Computed longitudinal speed of sound, Debye temperature and minimum optical phonon frequency of crystals that contain platinum

This data set holds 6 crystals that contain platinum with their longitudinal speed of sound, Debye temperature and minimum optical phonon frequency, all calculated with SevenNet-0 using SevenNet.

```
crystal              longitudinal speed of sound (km/s)  elastic Debye temperature (K)  min. optical phonon at Γ (cm⁻¹)
CaPt3PbO8 (R3m)                                     4.4                          289.6                             75.0
Fe2NiPt (R-3m)                                      4.6                          262.9                             54.8
CoPt3Si3Ge (Pm)                                     4.3                          233.8                             43.4
CoPt7 (Fm-3m)                                       3.9                          216.8                             42.4
MnNi2Pt (P2/m)                                      4.4                          302.2                             37.9
Ti2Pt2SiGe (Pmn2_1)                                 4.2                          190.0                             36.3
```

In most pairs of crystals, the one with the higher Debye temperature also had the higher longitudinal speed of sound. Not every pair followed it. MnNi2Pt had a higher Debye temperature than Fe2NiPt (302.2 K against 262.9 K), but a longitudinal speed of sound of 4.4 km/s, which was lower than the 4.6 km/s of Fe2NiPt.